For 15 crystals of space group R-3m, the mean nearest-neighbour distance, formation energy and density were calculated with LDA, using SIESTA 5.4.2. The results are given in the following table. The mean atomic mass required no calculation of the crystal and was obtained from the formula alone.

```
crystal,mean nearest-neighbour distance (Å),formation energy (eV/atom),density (g/cm³),mean atomic mass (u)
YAgF4,2.240,-3.3456,5.53,45.46
TaV3N4,2.055,-1.6342,9.15,48.73
InCuO2,1.896,-1.3493,6.57,52.59
Ca2N,2.371,-1.2235,2.38,31.39
PbSnS2,2.887,-0.6256,6.62,97.51
AlAu,2.678,-0.3383,11.46,111.98
InTe,2.788,-0.2930,5.88,121.21
In2Te3,2.926,-0.2789,6.98,122.49
PdTe,2.616,-0.2400,8.92,117.01
SnTe,2.941,-0.2334,6.52,123.16
Bi2Te3,3.097,-0.2224,8.02,160.15
V3Sb2,2.614,-0.1473,7.72,79.27
AgSbSe2,2.789,-0.1428,7.18,96.89
FeNi,2.437,0.0141,9.20,57.27
FePd,2.614,0.0711,10.49,81.13
```

The mean nearest-neighbour distance and the mean atomic mass tended to rise together: where the mean nearest-neighbour distance was larger, the mean atomic mass was usually higher as well. A comparison of Ca2N and InCuO2 gave a contrary result: Ca2N had a larger mean nearest-neighbour distance (2.371 Å, against 1.896 Å for InCuO2), but its mean atomic mass was lower (31.39 u, against 52.59 u). LDA is known to give somewhat smaller volumes than measurement, leading to slightly overestimated densities.